**Calculated density, band gap, effective electron mass and mean nearest-neighbour distance for crystals that contain tin**

Calculations with optB86b-vdW in VASP 6.6.1 give the density, band gap, effective electron mass and mean nearest-neighbour distance of the 6 crystals that contain tin shown in the table.

| crystal | structure | density (g/cm³) | band gap (eV) | electron mass (mₑ) | mean nearest-neighbour distance (Å) |
|---|---|---|---|---|---|
| SnPbO3 | P4mm | 8.908 | 1.12 | 0.257 | 2.151 |
| SnO2 | rutile | 6.741 | 0.81 | 0.173 | 2.074 |
| SnS2 | CdI2 type | 4.402 | 1.20 | 0.397 | 2.592 |
| ZnSnS2 | R3m | 4.168 | 0.92 | 0.431 | 2.440 |
| TiSnS4 | P-3m1 | 3.879 | 0.35 | 0.688 | 2.507 |
| GeSnP2 | R3m | 3.870 | 0.37 | 0.329 | 2.420 |

As a rule, though not without exception, a crystal with a larger band gap also has a higher density. The trend does not hold for every pair. SnS2 has the larger band gap (1.20 eV against 1.12 eV), yet its density is lower than that of SnPbO3 (4.402 g/cm³ against 8.908 g/cm³). Reading down the band gap column, the largest value is that of SnS2, 1.20 eV, and the smallest value is that of TiSnS4, 0.35 eV.